This brief collects calculated values of distance to the site's neighbours and substitution energy for 8 cobalt-doped crystals that contain sulfur. All calculations were done with PET-OMat-S in UPET.

```
crystal	crystal structure	defect	mean distance to neighbours (Å)	substitution energy (eV)
HfZnCu2S4	I-4	Co-doped, cell of 32 atoms	2.2919	0.785
Cu2ZnSnS4	I-4	Co-doped, cell of 32 atoms	2.2757	1.117
CuInS2	P-4m2	Co-doped, cell of 32 atoms	2.2946	0.726
CuAgS	Cmcm	Co-doped, +1.5% biaxial strain in the (001) plane, cell of 24 atoms	2.2921	0.882
Ni3S4	Fd-3m	Co-doped, cell of 28 atoms	2.2460	-0.370
CuS2	Pa-3	Co-doped, cell of 24 atoms	2.2954	-0.944
Cr4AlCuS8	F-43m	Co-doped, cell of 28 atoms	2.3132	1.064
TaCu3S4	P-43m	Co-doped, cell of 32 atoms	2.3472	0.531
```

The distance to the site's neighbours does not follow the substitution energy in any clear way across this set.

The defects here carry no charge, and the energies assume exchange of atoms with the pure elements.